Collected here are 20 crystals of four elements together with their formation energy, net spin moment per atom outside the frozen 4f shells and volume per atom, as calculated in VASP with PBE+U.

```
crystal,formation energy (eV/atom),"net moment per atom, without frozen 4f (μB)",volume per atom (Å³)
LaPrCr2O6 (Pmc2_1),-3.16,0.00,12.20
CaNdCrO4 (C2/m),-3.16,0.00,12.99
BaHoVO4 (Aem2),-3.15,0.29,14.19
SrEr2NiO5 (P4/mbm),-3.06,0.22,12.98
RbTbVO4 (Pbcm),-2.94,0.00,14.47
Ho2MnNiO6 (P2_1/c),-2.88,0.50,11.05
Nd2MnRhO6 (P2_1/c),-2.73,0.40,12.38
Sr2HoMn3O7 (Pmmm),-2.67,1.00,13.79
Ca3SmMn4O12 (Pm),-2.65,0.65,11.13
Sr2Pr2Fe4O11 (Cmmm),-2.58,0.00,12.82
Sm2CoNiO6 (P2_1/c),-2.58,0.30,11.29
BaErMn4O7 (P1),-2.52,0.08,14.62
DyMn4Cu3O12 (Im-3),-1.85,0.80,10.19
LiNdNi6O8 (Pmm2),-1.35,0.00,11.42
ErNi6AgO8 (R-3),-1.23,0.00,11.45
GdErMn12P7 (P-6),-0.70,0.42,12.80
Li4Eu3TmSn4 (P6_3mc),-0.54,0.59,26.29
Li2NdEuSi3 (Cmcm),-0.51,0.00,20.67
EuDy3Zn5Si6 (Cmc2_1),-0.45,0.00,19.79
Pr2GdZn9Ni6 (P6/mmm),-0.37,0.40,16.17
```

In this table, the net spin moment per atom outside the frozen 4f shells and the volume per atom show no clear relation to each other. Among the crystals, 7 contain manganese. Their net spin moment per atom outside the frozen 4f shells averages 0.55 μB, while that of the others averages 0.14 μB.

Calculations of this kind do not tell us whether all of these crystals can actually be made, and some of them exist only on paper.